Below are 11 crystals of three elements with their formation energy, density and mean nearest-neighbour distance. The values come from PBE calculations run in Quantum ESPRESSO. Unlike the other columns, the mean atomic mass needs no calculation. The formula fixes it.

| crystal | structure | formation energy (eV/atom) | mean atomic mass (u) | density (g/cm³) | mean nearest-neighbour distance (Å) |
|---|---|---|---|---|---|
| CsNaCl2 | R-3m | −1.87 | 57 | 2.902 | 3.09 |
| Sc2ZnO4 | spinel | −2.91 | 31 | 4.274 | 2.07 |
| Ni2PdSn | Heusler | −0.21 | 86 | 10.000 | 2.64 |
| GaIn3As4 | R3m | −0.25 | 89 | 5.261 | 2.61 |
| NbVC2 | P-6 | −0.03 | 42 | 6.375 | 2.07 |
| ZnCd3O4 | Pm-3m | −1.00 | 58 | 7.505 | 2.35 |
| Nb5C2N3 | R-3m | −0.87 | 53 | 7.995 | 2.21 |
| AlIn5Sb6 | P3m1 | −0.12 | 111 | 5.216 | 2.82 |
| GaPO4 | C222_1 | −2.10 | 27 | 3.069 | 1.60 |
| Ta2Zn2O7 | C2/m | −2.25 | 55 | 6.543 | 1.89 |
| NiAgMo2 | Pmm2 | 0.34 | 90 | 9.976 | 2.67 |

- CsNaCl2 has the largest mean nearest-neighbour distance in the table, 3.09 Å. The smallest mean nearest-neighbour distance belongs to GaPO4, at 1.60 Å.
- Crystals with a higher mean atomic mass tend to have a larger mean nearest-neighbour distance as well.
- Not every crystal fits. GaIn3As4 has the higher mean atomic mass (89 u, against 57 u for CsNaCl2) but the smaller mean nearest-neighbour distance (2.61 Å, against 3.09 Å).